### Crystals that contain lanthanum: formation energies

The following table gives the formation energies for 15 crystals that contain lanthanum. The values are results of PBEsol calculations run in the unnamed code. Mean atomic masses are also listed. They follow from the formula of each crystal rather than from the calculations.

| crystal | structure | mean atomic mass (u) | formation energy (eV/atom) |
|---|---|---|---|
| LaZnAuSb2 | P3m1 | 128.96 | -0.57 |
| LaYGa2O6 | R32 | 46.33 | -2.75 |
| LaTiPt2 | Heusler | 144.23 | -0.58 |
| LaYGe2O7 | C2 | 44.10 | -2.64 |
| La2CuPd | P4/mmm | 111.95 | -0.38 |
| LaInAg2Se2O2 | P4mm | 82.43 | -1.27 |
| LaCe7 | Fm-3m | 139.97 | 0.04 |
| La2AgAuSb4 | P-4m2 | 133.71 | -0.80 |
| LaAuGe | P6_3mc | 136.17 | -0.90 |
| La2MnNiO6 | R-3 | 48.74 | -2.54 |
| La2YO2 | I4/mmm | 79.74 | -2.08 |
| LaTiGe2 | Cmcm | 83.01 | -0.74 |
| La2YCu3O6 | C2/m | 54.45 | -2.34 |
| LaTiO3 | Pnma | 46.95 | -3.33 |
| La3InN | Pm-3m | 109.11 | -0.93 |

As a rule, though not without exceptions, a higher formation energy is accompanied by a higher mean atomic mass. The trend does not hold for all pairs. The formation energy of La2CuPd is higher than that of LaAuGe (-0.38 eV/atom against -0.90 eV/atom), but its mean atomic mass is lower (111.95 u against 136.17 u). A comparison of group means shows that the 7 crystals that contain oxygen average -2.42 eV/atom in formation energy, and the others -0.61 eV/atom.